Maximum zone-centre phonon frequency without LO shift, formation energy, mean nearest-neighbour distance and density across crystals that contain gallium

Here are 10 crystals that contain gallium with their maximum zone-centre phonon frequency without LO shift, formation energy, mean nearest-neighbour distance and density. The values come from MACE-MPA-0 calculations run in MACE.

```
crystal,structure,"max. phonon at Γ, no LO shift (cm⁻¹)",formation energy (eV/atom),mean nearest-neighbour distance (Å),density (g/cm³)
YGaIn2O6,P-6m2,646.7,-2.173,2.11,5.894
GaInB2N4,Pm,1065.1,-0.383,1.63,4.980
Ga3AuAs2Se2,P-4m2,244.7,-0.335,2.51,5.985
AlGaAu,half-Heusler,215.6,-0.323,2.65,8.540
HfGa2Co2,I4/mmm,292.0,-0.272,2.45,9.868
Sc2GaIn2Sb5,Imm2,187.2,-0.185,2.79,4.762
GaAlSb2,R3m,280.7,-0.168,2.69,4.729
GaIn3N4,Cm,587.7,-0.074,2.07,6.532
Al7GaAg4,R3m,236.8,0.006,2.65,4.971
GaSbP2,P-4m2,261.6,0.020,2.46,4.265
```

The maximum zone-centre phonon frequency without LO shift runs from 187.2 cm⁻¹ for Sc2GaIn2Sb5 up to 1065.1 cm⁻¹ for GaInB2N4. On the whole, mean nearest-neighbour distance goes down as maximum zone-centre phonon frequency without LO shift goes up: where the maximum zone-centre phonon frequency without LO shift is higher, the mean nearest-neighbour distance tends to be smaller.

Compare GaAlSb2 and Ga3AuAs2Se2: GaAlSb2 has a maximum zone-centre phonon frequency without LO shift of 280.7 cm⁻¹ and Ga3AuAs2Se2 one of 244.7 cm⁻¹, so GaAlSb2 has the higher maximum zone-centre phonon frequency without LO shift. Its mean nearest-neighbour distance is larger, though: 2.69 Å for GaAlSb2, 2.51 Å for Ga3AuAs2Se2. For the 4 crystals that contain indium, the maximum zone-centre phonon frequency without LO shift averages 621.7 cm⁻¹. The others average 255.2 cm⁻¹.